Density of states near the Fermi level, mean nearest-neighbour distance and density of crystals of three elements

Listed here are 16 crystals of three elements with their density of states near the Fermi level, mean nearest-neighbour distance and density, calculated at the r2SCAN level using VASP. I obtained the mean atomic mass from the formula, not from the calculations.

```
crystal,DOS within 0.2 eV of the Fermi level (states/eV per atom),mean nearest-neighbour distance (Å),mean atomic mass (u),density (g/cm³)
TiPd2Sn (Heusler),0.6,2.782,94.85,9.5
Zn3TeSe2 (P-3m1),0.2,2.694,80.28,6.6
Nb2Cr3Mo (R-3m),1.1,2.622,72.96,8.3
Ru3Pb2Se2 (R-3m),0.5,2.565,125.08,10.5
HfVSi2 (R-3m),0.8,2.525,71.40,7.7
TaNi6W (P-6m2),0.6,2.505,89.62,12.6
GaMo2C (P6_3/mmc),0.5,2.275,68.41,8.6
Zn3SiO (Imma),0.2,2.234,48.04,5.5
Nb3MoN4 (P-6m2),0.3,2.191,53.84,8.5
HfNb4N5 (C2/m),0.4,2.180,62.01,9.4
Ti2Mo2C3 (R3m),0.5,2.127,46.24,6.7
CdSiN2 (P-6m2),0.4,2.124,42.13,5.4
Mg2FeF6 (Fm-3m),0.9,2.081,24.27,3.5
Ta2CN (P3m1),0.5,2.040,96.98,11.9
V4CN3 (Cmmm),0.7,2.031,32.23,6.1
Si4GeC3 (Pm),0.1,1.955,27.63,3.7
```

TiPd2Sn has the largest mean nearest-neighbour distance in the table, at 2.782 Å, while Si4GeC3 has the smallest, at 1.955 Å. Where one crystal has a higher mean atomic mass than another, its mean nearest-neighbour distance is in most cases larger too. Compared with GaMo2C, Ta2CN has a higher mean atomic mass, 96.98 u against 68.41 u. Its mean nearest-neighbour distance, however, is smaller: 2.040 Å for Ta2CN and 2.275 Å for GaMo2C.